We ran PBEsol calculations in VASP for 10 films with (001) faces, and the table gives their work function and mean nearest-neighbour distance.

| crystal | crystal structure | film | work function (eV) | mean nearest-neighbour distance (Å) |
|---|---|---|---|---|
| CoRh(001) | C2/m | 12.9 Å | 4.8 | 2.4970 |
| TaNb2CN2(001) | Immm | 14.0 Å | 3.4 | 2.1441 |
| Zr3GaSb2(001) | – | 8 Å, Ga at the surface | 3.7 | 2.8630 |
| NiPdSi2(001) | P2_1 | 9.3 Å | 4.6 | 2.3819 |
| NiCu(001) | C2/m | 7.7 Å | 4.5 | 2.3949 |
| CoIr(001) | – | 9 Å, Ir at the surface | 5.3 | 2.4799 |
| TaSb2(001) | C2/m | 14.3 Å | 4.7 | 2.8189 |
| Cu2Pd3(001) | – | 10 Å, Cu at the surface | 4.6 | 2.5949 |
| YIn2N3(001) | – | 7 Å, In at the surface | 4.9 | 2.3639 |
| LaS(001) | rock salt | 17.4 Å | 2.2 | 2.8458 |

The mean nearest-neighbour distances do not follow the work functions in any recognisable pattern.